### Calculated mean nearest-neighbour distance and formation energy for crystals of space group R3

Each of the 11 crystals of space group R3 in the table has its mean nearest-neighbour distance and formation energy listed, as calculated with r2SCAN+D3(BJ) in VASP 6.6.1.

```json
[
  {"crystal": "SnPbI6", "mean nearest-neighbour distance (Å)": 2.9307, "formation energy (eV/atom)": -0.77},
  {"crystal": "SbAsI6", "mean nearest-neighbour distance (Å)": 2.8579, "formation energy (eV/atom)": -0.56},
  {"crystal": "Hf3Se5S", "mean nearest-neighbour distance (Å)": 2.6035, "formation energy (eV/atom)": -1.62},
  {"crystal": "TiSn2Se3S3", "mean nearest-neighbour distance (Å)": 2.5265, "formation energy (eV/atom)": -0.75},
  {"crystal": "TiTaSnS6", "mean nearest-neighbour distance (Å)": 2.4337, "formation energy (eV/atom)": -1.09},
  {"crystal": "VSb2S6", "mean nearest-neighbour distance (Å)": 2.4027, "formation energy (eV/atom)": -0.42},
  {"crystal": "AlGa7As6P2", "mean nearest-neighbour distance (Å)": 2.3828, "formation energy (eV/atom)": -0.32},
  {"crystal": "ScAlCl6", "mean nearest-neighbour distance (Å)": 2.3459, "formation energy (eV/atom)": -2.14},
  {"crystal": "VP2S6", "mean nearest-neighbour distance (Å)": 2.0665, "formation energy (eV/atom)": -0.56},
  {"crystal": "MgZnSn2O6", "mean nearest-neighbour distance (Å)": 2.0201, "formation energy (eV/atom)": -2.09},
  {"crystal": "VS6N2", "mean nearest-neighbour distance (Å)": 1.7603, "formation energy (eV/atom)": 0.06}
]
```

For the mean nearest-neighbour distance, the two ends of the table are VS6N2 at 1.7603 Å and SnPbI6 at 2.9307 Å. Sorting the crystals by formation energy leaves the mean nearest-neighbour distances without a clear trend.